## Results for crystals of space group P-3m1: mean nearest-neighbour distances

Calculated mean nearest-neighbour distances (method PBEsol, code VASP) are tabulated for 13 crystals of space group P-3m1. The mean atomic mass is not a result of the calculations. It follows from the formula.

```
crystal          mean nearest-neighbour distance (Å)  mean atomic mass (u)
Al6NiCu2                                      2.4380                 38.63
Ge3C                                          2.0991                 57.48
In3Ni2                                        2.6176                 92.37
SrSi2Sn2                                      2.7830                 76.24
La2Al3Ga3Pd2Pt2                               2.6936                 97.58
LaIn2PO6                                      2.1530                 49.55
Mn3Ga2Co6Si                                   2.3928                 57.16
Bi2SbSe3                                      2.9941                129.44
YSc5N6                                        2.2616                 33.14
Sn2PbTe3                                      3.1591                137.90
Al2Co9Ge                                      2.4815                 54.75
Zr6C5N                                        2.3081                 51.78
CuRh                                          2.5601                 83.23
```

Sn2PbTe3 marks the upper end of the mean nearest-neighbour distance range with 3.1591 Å, and Ge3C the lower end with 2.0991 Å. A higher mean atomic mass mostly goes with a larger mean nearest-neighbour distance. The trend does not hold for Ge3C compared with Al6NiCu2. With a mean atomic mass of 57.48 u against 38.63 u, Ge3C still has the smaller mean nearest-neighbour distance, 2.0991 Å against 2.4380 Å.